## Films that contain magnesium: mean nearest-neighbour distance and surface energy

Calculated mean nearest-neighbour distance and surface energy are given for 7 films that contain magnesium, using PET-OMAD-S as implemented in UPET.

```
crystal            crystal structure    film  mean nearest-neighbour distance (Å)  surface energy (J/m²)
MgSiP2(010)                   Pna2_1  12.1 Å                                 2.29                  0.776
MgCN2(11-20)                P6_3/mmc   8.1 Å                                 1.45                  0.775
MgZn2CdS4(11-20)                P3m1   9.8 Å                                 2.33                  0.436
Mg2Ge(111)              antifluorite  18.4 Å                                 2.73                  0.640
MgZn3O4(11-20)                  P3m1   6.5 Å                                 1.90                  1.139
SrMg(110)                  CsCl type  17.8 Å                                 3.49                  0.398
Mg2Hg2SeS3(11-20)                R3m   8.4 Å                                 2.44                  0.365
```

Crystals with a higher surface energy tend to have a smaller mean nearest-neighbour distance. An exception is MgSiP2(010), whose surface energy of 0.776 J/m² exceeds that of MgCN2(11-20) (0.775 J/m²), yet whose mean nearest-neighbour distance (2.29 Å) is larger than that of MgCN2(11-20) (1.45 Å).